Table of calculated densities of states near the Fermi level for crystals that contain gallium

For 7 crystals that contain gallium, the densities of states near the Fermi level were calculated with revPBE+D3 using GPAW. The results are collected in the following table. Prior to these calculations, all structures were relaxed with PBEsol. The column for mean atomic mass is computed from the formula of each crystal and is independent of the method used.

\begin{tabular}{lrrr}
\hline
crystal & structure & DOS within 0.2 eV of the Fermi level (states/eV per atom) & mean atomic mass (u) \\
\hline
AlGaAsN & P3m1 & 0.100 & 46 \\
GaAgTe2 & R-3m & 0.509 & 108 \\
AlGaO3 & cubic perovskite & 0.420 & 29 \\
Ga2InSb2As & P3m1 & 0.068 & 95 \\
Ga5Cd3 & Pmm2 & 0.354 & 86 \\
GaTlTe2 & R-3m & 0.336 & 132 \\
GaInTe2 & R-3m & 0.428 & 110 \\
\hline
\end{tabular}

The highest density of states near the Fermi level in the table belongs to GaAgTe2 (0.509 states/eV per atom), the lowest to Ga2InSb2As (0.068 states/eV per atom). The density of states near the Fermi level and the mean atomic mass do not appear to be related in any systematic way here.